# Crystals that contain lithium: calculated effective hole mass, minimum direct gap and effective electron mass

The following table gives the effective hole mass, minimum direct gap and effective electron mass of 11 crystals that contain lithium, as calculated with mBJ in VASP 6.6.1. Before these calculations, the structures were relaxed with PBE. Unlike the other columns, the mean atomic mass was derived from the formula of each crystal rather than calculated.

```
crystal	mean atomic mass (u)	hole mass (mₑ)	minimum direct gap (eV)	electron mass (mₑ)
Li4PbSe2I2 (P4/mmm)	71.86	1.11	1.447	0.33
Li6AgBiO6 (R-3m)	32.46	1.26	2.373	0.55
LiGaO2 (Pna2_1)	27.17	1.67	5.277	0.51
LiMg6AlO8 (P4/mmm)	19.23	1.71	5.823	0.45
LiCuHgI4 (P222)	111.24	1.80	1.036	0.37
LiMg6GaO8 (P4/mmm)	21.91	1.81	4.625	0.54
RbLiTa2O6 (R3m)	55.03	1.89	3.927	0.85
KLiNb2O6 (R3)	32.78	1.98	3.421	1.07
LiInO2 (Cmmm)	38.44	2.09	3.210	0.46
K2LiSb (Cmcm)	51.72	2.28	1.970	0.27
Li2WSnO6 (R3)	41.24	4.06	3.949	0.86
```

Of the crystals in the table, LiMg6AlO8 had the largest minimum direct gap, at 5.823 eV, and LiCuHgI4 the smallest, at 1.036 eV. A tendency was apparent for the minimum direct gap to be smaller in crystals whose mean atomic mass was higher. A comparison of RbLiTa2O6 and Li6AgBiO6 gave a contrary result: RbLiTa2O6 had a higher mean atomic mass (55.03 u, against 32.46 u for Li6AgBiO6), but its minimum direct gap was larger (3.927 eV, against 2.373 eV). The 8 crystals that contain oxygen had a mean minimum direct gap of 4.076 eV, against 1.484 eV for the others.